Calculated mean nearest-neighbour distance and density of crystals of space group C2

The following table gives the mean nearest-neighbour distance and density of 10 crystals of space group C2, as calculated in UPET 0.3.1 with PET-OMat-S. The mean atomic mass is taken from the formula of each crystal and was not calculated.

| crystal | mean nearest-neighbour distance (Å) | mean atomic mass (u) | density (g/cm³) |
|---|---|---|---|
| ZrSi3O8 | 1.655 | 25.3 | 2.3 |
| Si11C | 2.178 | 26.7 | 2.4 |
| Si4C | 2.058 | 24.9 | 2.6 |
| CsCrP2Se7 | 2.397 | 72.7 | 3.8 |
| Si6Ge5C | 2.225 | 45.3 | 3.9 |
| Mg3Zn3Al4N8 | 1.955 | 27.2 | 3.9 |
| Al2Ga2SbAs2P | 2.465 | 62.0 | 4.2 |
| Cd2Ge2AsP3 | 2.431 | 67.2 | 4.7 |
| Al2GaIn2Sb5 | 2.732 | 96.2 | 4.9 |
| NbW2CN2 | 2.208 | 83.4 | 13.0 |

The density and the mean atomic mass mostly move in the same direction. A crystal with a higher density usually also has a higher mean atomic mass. Comparing Al2Ga2SbAs2P with CsCrP2Se7 shows an exception. The density of Al2Ga2SbAs2P is higher (4.2 g/cm³ against 3.8 g/cm³), while its mean atomic mass is lower (62.0 u against 72.7 u).

Density equals mean atomic mass divided by volume per atom. For CsCrP2Se7, the mean atomic mass is higher than for Al2Ga2SbAs2P, but the volume per atom is 31.978 Å³ against 24.396 Å³. The larger volume explains why CsCrP2Se7 is still the less dense of the two. Averaged over the 4 crystals that contain silicon, the density is 2.8 g/cm³, compared with 5.8 g/cm³ for the rest.